## Computed maximum atomic spin moment and Fermi velocity for crystals that contain cobalt

The following table holds maximum atomic spin moment and Fermi velocity of 12 crystals that contain cobalt, as computed with PBEsol in FLEUR. The structures come from an earlier relaxation with LDA, a different method from the one used here.

| crystal | max. spin moment of an atom (μB) | mean Fermi velocity (×10⁵ m/s) |
|---|---|---|
| TiMnCo2 (Heusler) | 2.855 | 2.9 |
| FeCoRuSi (F-43m) | 2.773 | 3.0 |
| FeCoIrSi (F-43m) | 2.675 | 2.4 |
| FeCo (CsCl type) | 2.674 | 3.7 |
| FeCo2Ni (P4/mmm) | 2.531 | 3.0 |
| Fe2CoNi (P4/mmm) | 2.001 | 2.4 |
| Co2Pd (CdI2 type) | 1.790 | 4.0 |
| CoAg (WC type) | 1.759 | 2.9 |
| CoNiCu2 (P4mm) | 1.572 | 3.5 |
| TiFeCoRe (P4mm) | 1.531 | 1.9 |
| MnGa2Co (Heusler) | 1.464 | 1.5 |
| CoNiC2 (P4/mmm) | 0.739 | 4.1 |

The Fermi velocity spans from 1.5 ×10⁵ m/s for MnGa2Co to 4.1 ×10⁵ m/s for CoNiC2. The Fermi velocity does not follow the maximum atomic spin moment in any clear way here. A close match in maximum atomic spin moment (1.790 μB for Co2Pd, 1.759 μB for CoAg) goes with a clear difference in Fermi velocity (4.0 ×10⁵ m/s against 2.9 ×10⁵ m/s).